What follows is a table of 7 crystals that contain titanium. The density and volume per atom in it were calculated at the BLYP+D3(BJ) level with GPAW. Keep in mind that the mean atomic mass comes from the formula, not from the calculations.

| crystal | density (g/cm³) | mean atomic mass (u) | volume per atom (Å³) |
|---|---|---|---|
| TiC (rock salt) | 5.0 | 29.94 | 9.85 |
| TiC (WC type) | 4.8 | 29.94 | 10.46 |
| TiS2 (CdI2 type) | 3.5 | 37.33 | 17.79 |
| BaTiO3 (P4mm) | 5.9 | 46.64 | 13.16 |
| TiNi (CsCl type) | 6.9 | 53.28 | 12.80 |
| TiSe2 (CdI2 type) | 5.6 | 68.60 | 20.42 |
| TiTe (rock salt) | 6.8 | 87.73 | 21.29 |

Of all the entries, TiC (rock salt) has the smallest volume per atom (9.85 Å³), while TiTe has the largest (21.29 Å³). On the whole, volume per atom and mean atomic mass rise together here. Where the volume per atom is larger, the mean atomic mass is usually higher as well. TiS2 and TiNi go against the trend. The volume per atom is larger for TiS2 (17.79 Å³ versus 12.80 Å³), but the mean atomic mass of TiS2 (37.33 u) is lower than that of TiNi (53.28 u).